In VASP 6.6.1, we ran PBE calculations on 12 crystals that contain cobalt. The table holds the resulting maximum atomic spin moment, volume per atom, density of states near the Fermi level and degree of spin polarisation near the Fermi level.

```
crystal,structure,max. spin moment of an atom (μB),volume per atom (Å³),DOS within 0.2 eV of the Fermi level (states/eV per atom),degree of spin polarisation (%)
FeCo2Ni,I4/mmm,2.602,11.09,0.99,69.0
FeCo7,Cmm2,2.551,10.93,0.88,65.4
CoCu3,P4/mmm,1.486,11.82,0.88,63.6
Fe2Co3Pd3,P-4m2,3.058,12.95,0.77,61.0
FeCo2,I4/mmm,2.577,11.19,0.79,55.4
Mn3CoB2,Fmm2,1.318,8.82,1.12,50.1
TaCoRe,P3m1,1.700,14.91,1.00,48.7
Fe3Co2,P4/mmm,2.785,11.51,0.57,39.5
Co3Ni3RuGe,R3,1.435,11.99,1.27,37.8
NbCo,CsCl type,1.455,14.61,0.67,23.4
Al2CoPtRu2,P4mm,1.371,13.52,0.76,18.9
GdCo2Si2,I4/mmm,6.797,14.88,0.62,9.7
```

In most cases, the crystals whose degree of spin polarisation near the Fermi level is higher are those whose volume per atom is smaller. Not every pair fits. Take CoCu3 (degree of spin polarisation near the Fermi level 63.6 %, volume per atom 11.82 Å³) and Mn3CoB2 (degree of spin polarisation near the Fermi level 50.1 %, volume per atom 8.82 Å³): CoCu3 has the higher degree of spin polarisation near the Fermi level, yet its volume per atom is larger.

Comparing Fe2Co3Pd3 with Fe3Co2 gives another case of this kind. Of the two, Fe2Co3Pd3 has the higher degree of spin polarisation near the Fermi level (61.0 %, compared with 39.5 %), yet its volume per atom (12.95 Å³) is larger than that of Fe3Co2 (11.51 Å³). Of all crystals in the table, TaCoRe has the largest volume per atom (14.91 Å³), and Mn3CoB2 has the smallest volume per atom (8.82 Å³).

PBE usually gives volumes slightly larger than measured, and so densities slightly too low.